**Computed distance to the site's neighbours, change in volume per atom and maximum gap near the Fermi level of chlorine-doped crystals**

For 13 chlorine-doped crystals we computed the distance to the site's neighbours, change in volume per atom and maximum gap near the Fermi level at the r2SCAN+D3(BJ) level in VASP. The results are given in the following table.

```
crystal    crystal structure                      defect  mean distance to neighbours (Å)  change in volume (%)  max. gap near the Fermi level (eV)
W2Te2SeS                P3m1  Cl-doped, cell of 24 atoms                           2.5583                   1.1                                0.25
BiSbTeSe2                 Cm  Cl-doped, cell of 30 atoms                           2.9693                   0.8                                0.68
WMoTeS3                 P3m1  Cl-doped, cell of 24 atoms                           2.5495                   0.8                                0.26
BiSbTe2Se                R3m  Cl-doped, cell of 30 atoms                           3.0116                   0.7                                0.27
Sb2Se3                  Pnma  Cl-doped, cell of 40 atoms                           2.9074                   0.5                                0.83
WMo3Se3S5                 Pm  Cl-doped, cell of 24 atoms                           2.5331                   0.4                                0.59
GaS                 P6_3/mmc  Cl-doped, cell of 32 atoms                           2.5787                   0.2                                1.10
W3MoSe4S4                 Pm  Cl-doped, cell of 24 atoms                           2.5196                  -0.1                                0.80
Mo2SeS3               P2_1/m  Cl-doped, cell of 24 atoms                           2.5299                  -0.6                                0.61
W2SeS3                  P3m1  Cl-doped, cell of 24 atoms                           2.5183                  -0.7                                0.54
HfSeS                   P3m1  Cl-doped, cell of 27 atoms                           2.6741                  -0.8                                1.16
BiI                     C2/m  Cl-doped, cell of 24 atoms                           2.8066                  -1.3                                1.03
BiSI                    Pnma  Cl-doped, cell of 24 atoms                           2.8802                  -1.7                                2.08
```

Looking at the change in volume per atom, Cl-doped W2Te2SeS comes out on top with 1.1 %, and Cl-doped BiSI comes last with -1.7 %. On the whole, the change in volume per atom goes down as the maximum gap near the Fermi level goes up: where the maximum gap near the Fermi level is larger, the change in volume per atom is mostly smaller.

The trend does not hold for Cl-doped Sb2Se3 and Cl-doped W2SeS3. The maximum gap near the Fermi level is 0.83 eV for Cl-doped Sb2Se3 and 0.54 eV for Cl-doped W2SeS3, while the change in volume per atom is 0.5 % for Cl-doped Sb2Se3, which is larger than the -0.7 % of Cl-doped W2SeS3. If we take only the 4 crystals that contain tellurium, the mean change in volume per atom is 0.9 %. For the rest it is -0.5 %.